Below are 7 crystals of space group Fm-3. Their lattice parameter a and density were calculated using PBEsol as implemented in VASP. Note on the columns: the mean atomic mass is taken from the formula, not calculated.

```
crystal      mean atomic mass (u)   a (Å)  density (g/cm³)
Nb12Bi3Sb                   116.5  10.577             10.5
Nb12BiSb3                   105.6  10.506              9.7
K2SrNiN6O12                  22.8  10.399              3.0
Nb12Al2GaSn                  84.8  10.328              8.2
V12CdHgGe2                   66.8   9.593              8.0
V12Si2GeSn                   53.7   9.470              6.7
V12FeCoNi2                   52.7   9.200              7.2
```

Crystals with a higher mean atomic mass tend to have a higher density as well. One exception is V12Si2GeSn, whose mean atomic mass of 53.7 u is higher than the 52.7 u of V12FeCoNi2, whilst its density, 6.7 g/cm³, is lower than 7.2 g/cm³. With a volume per atom of 13.3 Å³ against 12.2 Å³ for V12FeCoNi2, V12Si2GeSn ends up less dense even though its atoms are heavier. The highest density belongs to Nb12Bi3Sb (10.5 g/cm³), the lowest density to K2SrNiN6O12 (3.0 g/cm³). Of the crystals listed, 3 contain niobium. Their mean density is 9.5 g/cm³, compared with 6.2 g/cm³ for the rest.